The table lists the electron affinity, band gap and ionisation energy of 15 films that contain oxygen. All values were calculated with MS2 in VASP. The structures used here come from an earlier relaxation with r2SCAN.

```
crystal,crystal structure,film,electron affinity (eV),band gap (eV),ionisation energy (eV)
Ca2PbO4(010),Pbam,4.9 Å,3.0,2.04,4.987
MgO(10-10),wurtzite,5.7 Å,2.4,3.18,5.623
MnSeO3(100),Pnma,12.0 Å,4.0,1.69,5.643
Y2O3(0001),P-3m1,11.6 Å,2.0,4.40,6.423
NaNO2(010),Imm2,13.5 Å,4.2,2.39,6.594
NbBiO4(110),Cmc2_1,7.6 Å,4.2,2.63,6.853
HfSnO4(100),Cmmm,16.9 Å,5.8,1.66,7.469
HfO2(001),Pbca,5.0 Å,4.0,3.48,7.473
SnO2(0001),P3_221,10.4 Å,5.5,2.07,7.542
ZrO2(100),P4_2/mnm,9.7 Å,3.4,4.25,7.649
SiGeO4(010),Cmmm,9.2 Å,5.3,2.48,7.736
YAsO4(110),I4_1/amd,10.0 Å,3.8,4.01,7.768
GeSnO4(001),I4_1/a,8.0 Å,6.4,1.63,8.068
MgSb2O6(100),P4_2/mnm,4.7 Å,6.1,2.16,8.275
SiO2(100),P4_12_12,5.0 Å,2.4,6.30,8.747
```

Of all the crystals, GeSnO4(001) has the largest electron affinity (6.4 eV). Y2O3(0001) has the smallest electron affinity (2.0 eV). There is a trend in the table. Crystals with a larger band gap tend to have a smaller electron affinity.

The trend does not hold for NbBiO4(110) and Ca2PbO4(010). NbBiO4(110) has a band gap of 2.63 eV and Ca2PbO4(010) one of 2.04 eV. Still, the electron affinity of NbBiO4(110) is larger: 4.2 eV against 3.0 eV. For band gap, Ca2PbO4(010) and SnO2(0001) are almost equal (2.04 eV and 2.07 eV). For electron affinity, they are clearly apart (3.0 eV and 5.5 eV).